**Crystals that contain indium: minimum direct gaps**

The table lists the minimum direct gaps of 11 crystals that contain indium, calculated with optB88-vdW in VASP. All structures had been relaxed with r2SCAN first. The mean atomic mass is not a calculated result but follows from the formula. Not all of these crystals need be makeable: such calculations do not show this, and some exist only on paper.

| crystal | structure | mean atomic mass (u) | minimum direct gap (eV) |
|---|---|---|---|
| Al3In2N5 | Immm | 38.06 | 2.2 |
| In2SiGeO7 | Cm | 40.21 | 2.6 |
| InAlN2 | P-6m2 | 42.45 | 1.4 |
| Sc3In2N5 | Immm | 43.45 | 1.1 |
| NbIn2SbO8 | Cm | 47.69 | 2.1 |
| YScIn2N4 | I-4m2 | 52.44 | 1.3 |
| Y3In2N5 | Immm | 56.64 | 0.9 |
| AlIn2AsP2 | Cm | 65.58 | 0.8 |
| CsRbIn2Cl6 | F-43m | 66.07 | 2.1 |
| GaIn2AsP2 | Cm | 72.71 | 0.3 |
| LaInSe3 | Pnma | 98.13 | 0.9 |

The minimum direct gap ranges from 0.3 eV for GaIn2AsP2 to 2.6 eV for In2SiGeO7. Broadly, mean atomic mass and minimum direct gap run opposite, so a higher mean atomic mass usually means a smaller minimum direct gap. The trend fails for CsRbIn2Cl6 against Sc3In2N5. With the higher mean atomic mass (66.07 u against 43.45 u), CsRbIn2Cl6 has the larger minimum direct gap (2.1 eV against 1.1 eV).